**A table of point defects in crystals that contain nickel with their maximum atomic spin moment and density of states near the Fermi level**

For 15 point defects in crystals that contain nickel, the maximum atomic spin moment and density of states near the Fermi level given below were calculated with PBEsol using VASP 6.6.1.

| crystal | crystal structure | defect | max. spin moment of an atom (μB) | DOS within 0.4 eV of the Fermi level (states/eV per atom) |
|---|---|---|---|---|
| NiAg2O2 | R-3m | 25% N | 0.332 | 0.34 |
| NiPt3 | Cu3Au type | 16.7% Zn | 0.600 | 1.08 |
| Ni2Pt | P-3m1 | 25% Al | 0.710 | 1.14 |
| NiO | rock salt | Ni vacancy, cell of 31 atoms | 0.812 | 0.85 |
| FeNiB2 | I-4m2 | Fe vacancy, cell of 31 atoms | 0.938 | 0.49 |
| NiSe | NiAs type | Fe-doped, cell of 32 atoms | 1.441 | 0.73 |
| Co3Ni4Cu3 | P3m1 | 8.33% Pd | 1.691 | 0.96 |
| CoNi3 | I4/mmm | Ni vacancy (site 2 of 2), cell of 31 atoms | 1.760 | 1.35 |
| FeCo4Ni | P3m1 | 25% Ga, +1% biaxial strain in the (0001) plane | 2.325 | 1.01 |
| Fe2CoNi2 | I4/mmm | Ag-doped, cell of 25 atoms | 2.517 | 1.11 |
| Fe2CoNi | P4/mmm | 25% Au | 2.554 | 0.96 |
| FeCo2Ni | P4/mmm | 25% Au | 2.618 | 0.93 |
| YNi5 | P6/mmm | 6.67% Fe | 2.630 | 1.08 |
| Fe2Co3Ni3 | P4mm | 8.33% Pt | 2.680 | 0.91 |
| MnNi2Sb | Heusler | Ni vacancy, cell of 31 atoms | 3.516 | 0.57 |

The maximum atomic spin moment does not follow the density of states near the Fermi level in any clear way here. The 7 crystals that contain cobalt have a mean density of states near the Fermi level of 1.03 states/eV per atom, the others one of 0.79 states/eV per atom. Among these crystals, NiAg2O2 with 25% N has the lowest density of states near the Fermi level, 0.34 states/eV per atom, while that of the Ni vacancy in CoNi3 is highest, 1.35 states/eV per atom.